Below are bulk modulus, mean nearest-neighbour distance and minimum optical phonon frequency of 6 crystals of space group Pmm2, calculated with PET-MAD-S 1.6+D3(BJ) using UPET 0.3.1.

<table>
<tr><th>crystal</th><th>bulk modulus (GPa)</th><th>mean nearest-neighbour distance (Å)</th><th>min. optical phonon at Γ (cm⁻¹)</th></tr>
<tr><td>In6Sb2As3P</td><td>55</td><td>2.660</td><td>34</td></tr>
<tr><td>Mg3HgSe2S2</td><td>53</td><td>2.495</td><td>33</td></tr>
<tr><td>Al2Se2BrCl</td><td>32</td><td>2.461</td><td>87</td></tr>
<tr><td>WMo3Se2S6</td><td>55</td><td>2.422</td><td>28</td></tr>
<tr><td>TaReMo2S8</td><td>58</td><td>2.405</td><td>31</td></tr>
<tr><td>Ti2BrN2Cl</td><td>46</td><td>2.172</td><td>51</td></tr>
</table>

Of all entries, Al2Se2BrCl has the highest minimum optical phonon frequency (87 cm⁻¹) and WMo3Se2S6 the lowest (28 cm⁻¹). Crystals with a higher minimum optical phonon frequency mostly have a lower bulk modulus. In6Sb2As3P and Mg3HgSe2S2 go against this: In6Sb2As3P has the higher minimum optical phonon frequency of the two (34 cm⁻¹ against 33 cm⁻¹), yet its bulk modulus is higher, 55 GPa against 53 GPa. Split by whether they contain sulfur, the crystals differ in mean minimum optical phonon frequency: 31 cm⁻¹ for those 3, 57 cm⁻¹ for the others.